Calculated distance to the site's neighbours, substitution energy and change in volume per atom of zirconium-doped crystals

For 9 zirconium-doped crystals, we calculated the distance to the site's neighbours, substitution energy and change in volume per atom with PBEsol, using the unnamed code, and gathered the results in the table.

```
crystal  crystal structure                      defect  mean distance to neighbours (Å)  substitution energy (eV)  change in volume (%)
LaBi2                 Cmce  Zr-doped, cell of 24 atoms                           3.2656                     1.740                −1.815
HfTiSi4               F222  Zr-doped, cell of 36 atoms                           2.7369                    −0.087                 0.297
Ta5W4Mo             P4/mmm  Zr-doped, cell of 40 atoms                           2.8060                     0.711                 0.430
Nb                     bcc  Zr-doped, cell of 32 atoms                           2.8901                     0.305                 0.664
Ta3N5                 Cmcm  Zr-doped, cell of 48 atoms                           2.1610                     0.456                 0.721
HfTi3N4               Cmmm  Zr-doped, cell of 32 atoms                           2.2146                     0.160                 1.632
BaRuO3            P6_3/mmc  Zr-doped, cell of 40 atoms                           2.0813                    −6.690                 2.180
MoSi2               P6_222  Zr-doped, cell of 27 atoms                           2.6676                     0.163                 2.206
ZnTe           zinc blende  Zr-doped, cell of 32 atoms                           2.8004                     1.416                 2.298
```

The distance to the site's neighbours generally follows the substitution energy. Crystals with a higher substitution energy mostly show a larger distance to the site's neighbours, even if not all of them do. Not every crystal fits. Zr-doped Ta3N5 has a substitution energy of 0.456 eV and Zr-doped HfTiSi4 one of −0.087 eV, so the substitution energy of Zr-doped Ta3N5 is higher. Yet the distance to the site's neighbours of Zr-doped Ta3N5 is smaller: 2.1610 Å against 2.7369 Å.